### Log entry, crystals of space group P3m1: volume per atom, elastic constant C33 and transverse speed of sound

Below are calculated volume per atom, elastic constant C33 and transverse speed of sound for 10 crystals of space group P3m1. The method throughout is PBEsol, and the code is the unnamed code.

```
crystal      volume per atom (Å³)  C33 (GPa)  transverse speed of sound (km/s)
NiRhRu2                      12.8      531.5                             3.376
Hf2TiCN2                     11.0      474.7                             4.036
AgRhIr2                      14.5      420.7                             2.559
Cu2AgIr                      13.5      293.3                             2.260
Rb2KTa2NbO9                  13.0      261.4                             2.435
Al2GaB3Sb6                   23.0      171.2                             2.607
Al2GaAs2P                    22.0      149.1                             3.341
Ge11Pb                       24.1      131.1                             2.476
Zn2CdHgS4                    22.0      127.8                             2.059
Sn2PbSe2S                    26.1       81.5                             2.179
```

On the whole, the volume per atom goes down as the elastic constant C33 goes up. Expect some exceptions. Take AgRhIr2 (elastic constant C33 420.7 GPa, volume per atom 14.5 Å³) and Rb2KTa2NbO9 (elastic constant C33 261.4 GPa, volume per atom 13.0 Å³). The first has the higher elastic constant C33, but its volume per atom is larger, which goes against the trend.